## Effective hole mass, formation energy and band gap of crystals that contain aluminium

The following table gives the effective hole mass, formation energy and band gap of 7 crystals that contain aluminium, as calculated with PBEsol in Quantum ESPRESSO. The mean atomic mass given in the table was not a result of the calculations but followed directly from the chemical formula.

| crystal | hole mass (mₑ) | formation energy (eV/atom) | mean atomic mass (u) | band gap (eV) |
|---|---|---|---|---|
| BaAlPO3F2 (P-62c) | 3.224 | -2.4927 | 35.2 | 0.5 |
| AlAuO3 (C2/c) | 1.702 | -1.3820 | 54.4 | 1.3 |
| Al5As4P (I-4m2) | 0.251 | -0.4599 | 46.6 | 1.3 |
| Al4TeSeS2 (Pm) | 0.922 | -0.5844 | 47.3 | 1.5 |
| YAl4N5 (I4/m) | 0.467 | -1.2666 | 26.7 | 2.4 |
| CsAlSiO4 (Pnc2) | 4.797 | -2.7713 | 36.0 | 3.8 |
| BaAlGaO3F2 (P-62c) | 1.874 | -2.9228 | 40.0 | 4.1 |

The effective hole mass ranged from 0.251 mₑ for Al5As4P to 4.797 mₑ for CsAlSiO4. Crystals with a larger effective hole mass generally had a lower formation energy. This did not hold for BaAlPO3F2 and BaAlGaO3F2. The effective hole mass of BaAlPO3F2, 3.224 mₑ, exceeded that of BaAlGaO3F2, 1.874 mₑ, but the formation energy of BaAlPO3F2 was higher, at -2.4927 eV/atom against -2.9228 eV/atom. Separating the 4 crystals that contain oxygen from the others gave a mean effective hole mass of 2.899 mₑ for the former and 0.547 mₑ for the latter.